Cadmium-doped crystals: substitution energy and distance to the site's neighbours

I ran PET-OMat-S+D3(BJ) calculations in UPET for 14 cadmium-doped crystals. The table gives their substitution energy and distance to the site's neighbours.

| crystal | crystal structure | defect | substitution energy (eV) | mean distance to neighbours (Å) |
|---|---|---|---|---|
| BiSb3Te3Se3 | P1 | Cd-doped, cell of 30 atoms | -0.31 | 2.99 |
| Cu3AgI4 | P-43m | Cd-doped, cell of 32 atoms | 0.53 | 2.83 |
| GaAgTe2 | I-42d | Cd-doped, cell of 32 atoms | 0.29 | 2.79 |
| Zn2In2S5 | R3m | Cd-doped, cell of 36 atoms | 0.39 | 2.51 |
| GaInSeS | R3m | Cd-doped, cell of 28 atoms | 0.70 | 2.63 |
| Ga3InSe4 | P3m1 | Cd-doped, cell of 48 atoms | 0.74 | 2.62 |
| GaIn3Se3S | P3m1 | Cd-doped, −1.6% biaxial strain in the (0001) plane, cell of 32 atoms | 0.67 | 2.66 |
| Ga2SeS | P-6m2 | Cd-doped, cell of 32 atoms | 1.20 | 2.60 |
| GaInSbP | Pm | Cd-doped, cell of 32 atoms | 0.25 | 2.69 |
| GaIn3Te2Se2 | P3m1 | Cd-doped, cell of 32 atoms | 0.51 | 2.79 |
| AlGa5Sb2As4 | Cm | Cd-doped, cell of 24 atoms | 1.04 | 2.64 |
| SbBr3 | R-3 | Cd-doped, cell of 32 atoms | -0.28 | 2.79 |
| InAgO2 | R-3m | Cd-doped, cell of 28 atoms | 2.21 | 2.30 |
| InSe | R3m | Cd-doped, cell of 28 atoms | 0.43 | 2.70 |

Crystals with a higher substitution energy mostly have a smaller distance to the site's neighbours. It is a tendency, not a strict rule. Cd-doped Cu3AgI4 and Cd-doped GaInSbP go against this. Cd-doped Cu3AgI4 has the higher substitution energy, 0.53 eV against 0.25 eV. Yet its distance to the site's neighbours is larger, 2.83 Å against 2.69 Å. Cd-doped GaIn3Se3S and Cd-doped Zn2In2S5 form a further exception. Cd-doped GaIn3Se3S has 0.67 eV for its substitution energy and Cd-doped Zn2In2S5 has 0.39 eV, so the substitution energy of Cd-doped GaIn3Se3S is higher. Even so, Cd-doped GaIn3Se3S has a distance to the site's neighbours of 2.66 Å, which is larger than the 2.51 Å of Cd-doped Zn2In2S5. Split the table by whether the crystals contain antimony. The 4 that do average 0.17 eV in substitution energy, the others 0.77 eV. The defects carry no charge. Their energies count atoms as exchanged with the pure elements.